**Volume per atom, linear thermal expansion coefficient at 300 K and Poisson's ratio in a set of crystals of three elements**

The table below gives the volume per atom, linear thermal expansion coefficient at 300 K and Poisson's ratio of 8 crystals of three elements. I calculated all values with PBEsol in Quantum ESPRESSO.

```
crystal	structure	volume per atom (Å³)	linear thermal expansion at 300 K (×10⁻⁶/K)	Poisson's ratio
Li2GaPt	F-43m	13.4	15.6	0.3259
Y2ZnHg	Heusler	23.4	11.9	0.3095
CuPN2	I-42d	9.5	6.5	0.3013
Al4PN3	P-43m	12.6	4.2	0.2748
Cs2RbI3	P-3m1	44.3	53.1	0.2543
Sc4As3P	Pm-3m	19.4	10.2	0.2430
CaMgS2	P4/mmm	20.1	17.9	0.2252
B4AsN3	P-43m	7.7	3.9	0.1598
```

- The volume per atom is largest for Cs2RbI3 and smallest for B4AsN3, with values of 44.3 Å³ and 7.7 Å³.
- The table shows a general trend of larger volumes per atom in crystals with larger linear thermal expansion coefficients at 300 K.
- Compared with Y2ZnHg, Li2GaPt has a larger linear thermal expansion coefficient at 300 K, 15.6 ×10⁻⁶/K against 11.9 ×10⁻⁶/K. Its volume per atom, however, is smaller: 13.4 Å³ for Li2GaPt and 23.4 Å³ for Y2ZnHg.
- Of the crystals in the table, 3 contain nitrogen. Their mean volume per atom is 9.9 Å³, compared with 24.1 Å³ for the remaining ones.